Calculated surface energy and work function of films that contain cobalt

Below are 14 films that contain cobalt. For each one, GPAW calculations at the PBE level give the surface energy and work function shown.

| crystal | crystal structure | film | surface energy (J/m²) | work function (eV) |
|---|---|---|---|---|
| CoPt(10-10) | R-3m | 3.9 Å | 1.87 | 5.1 |
| CoAuSi2(010) | Pmc2_1 | 6.0 Å | 1.32 | 4.4 |
| TiVCo2Si2(010) | P2_1/m | 3.6 Å | 2.40 | 4.6 |
| Co2Si(010) | Pnma | 7.4 Å | 2.29 | 4.8 |
| CoPtSi2(001) | P2_1 | 9.6 Å | 1.06 | 5.0 |
| CoB(100) | Pnma | 7.7 Å | 3.05 | 4.3 |
| HfCo2Si2(100) | I4/mmm | 5.6 Å | 2.54 | 4.5 |
| TaCoSb(110) | half-Heusler | 10.5 Å | 0.98 | 4.4 |
| TaCo3(0001) | R-3m | 16.7 Å | 2.73 | 5.0 |
| HfCoNiSi2(100) | I-4m2 | 3.7 Å | 2.08 | 4.4 |
| CoSn2(101) | I4/mcm | 10.4 Å | 0.74 | 4.3 |
| CoTe(11-20) | NiAs type | 5.9 Å | 0.59 | 4.6 |
| Co2Rh(10-10) | CdI2 type | 6.8 Å | 2.25 | 4.6 |
| CoPtSeO(11-20) | R3m | 4.7 Å | 0.64 | 5.0 |

The surface energy and the work function show no clear relation in this table.